Minimum direct gap and density for a set of crystals that contain zirconium

PBEsol calculations in VASP give the minimum direct gap and density of the 9 crystals that contain zirconium listed here.

| crystal | structure | minimum direct gap (eV) | density (g/cm³) |
|---|---|---|---|
| ZrHf2TiS8 | P-42m | 0.6 | 5.4 |
| Zr2CdPbS6 | Pmm2 | 0.7 | 4.5 |
| Zr2Pb3S7 | I4/mmm | 1.0 | 5.8 |
| Zr2HfTiS8 | Amm2 | 1.1 | 4.0 |
| Sr2ZrSnO6 | P4mm | 3.0 | 5.8 |
| ZrHfTi2O8 | P422 | 3.0 | 6.6 |
| Mg4ZrSiO8 | C2/m | 3.2 | 3.8 |
| ThZrTiO6 | Cm | 3.4 | 6.3 |
| ZrSi3O8 | P-4m2 | 4.8 | 2.1 |

Here the minimum direct gap says little about the density. The highest density in the table belongs to ZrHfTi2O8, 6.6 g/cm³, the lowest to ZrSi3O8, 2.1 g/cm³.